### Results for crystals that contain tellurium: mean nearest-neighbour distance, density and formation energy

Calculations with r2SCAN+D3(BJ) in the unnamed plane-wave code provide the mean nearest-neighbour distance, density and formation energy of 17 crystals that contain tellurium, which are set out in the table below. It should be kept in mind that the mean atomic mass is determined by the formula and is not an outcome of the calculations.

| crystal | structure | mean nearest-neighbour distance (Å) | density (g/cm³) | formation energy (eV/atom) | mean atomic mass (u) |
|---|---|---|---|---|---|
| Ga12Te9Se2S | P31m | 2.514 | 5.2 | -0.4657 | 90.63 |
| Ga4Te3Se | P-6m2 | 2.521 | 5.3 | -0.4617 | 92.58 |
| AlCuTe2 | I-42d | 2.581 | 5.3 | -0.3882 | 86.43 |
| SiSbTe3 | R-3 | 2.592 | 5.5 | -0.1366 | 106.53 |
| ZrHfTeS3 | Cm | 2.598 | 5.4 | -1.6583 | 82.25 |
| Zn5CdTe5Se | P3m1 | 2.604 | 5.7 | -0.5429 | 96.36 |
| Pt4Te7S | P3m1 | 2.617 | 9.8 | -0.4140 | 142.13 |
| WMoTe2Se2 | P-6m2 | 2.627 | 8.4 | -0.3878 | 115.49 |
| Zr2TeSe2S | P3m1 | 2.698 | 5.3 | -1.3558 | 83.34 |
| ScGaTe3 | P3m1 | 2.747 | 5.2 | -0.6016 | 99.50 |
| MgHg4Te5 | I-4m2 | 2.813 | 7.0 | -0.3358 | 146.47 |
| BiSbTe3 | C2/m | 2.905 | 7.0 | -0.1362 | 142.71 |
| Bi2TeSe2 | C2/m | 2.926 | 7.5 | -0.3894 | 140.70 |
| SbTeI | P3m1 | 3.054 | 5.7 | -0.3835 | 125.42 |
| Bi4Sb2Te9 | C2/m | 3.055 | 7.2 | -0.2213 | 148.52 |
| Bi8Te9 | R-3m | 3.094 | 7.9 | -0.2379 | 165.90 |
| BiTeI | P6_3mc | 3.118 | 6.6 | -0.5330 | 154.49 |

- Within this set, BiTeI has the largest mean nearest-neighbour distance, at 3.118 Å, whereas Ga12Te9Se2S has the smallest mean nearest-neighbour distance, at 2.514 Å.
- As a rough tendency, rather than a strict rule, the mean nearest-neighbour distance is larger for those crystals whose mean atomic mass is higher.
- SiSbTe3 runs against this tendency: its mean atomic mass of 106.53 u is higher than that of Zr2TeSe2S (83.34 u), yet its mean nearest-neighbour distance, 2.592 Å, is smaller than the 2.698 Å found for Zr2TeSe2S.

Calculations like these leave open whether all of the crystals can be produced, and a number of them have so far existed only on paper.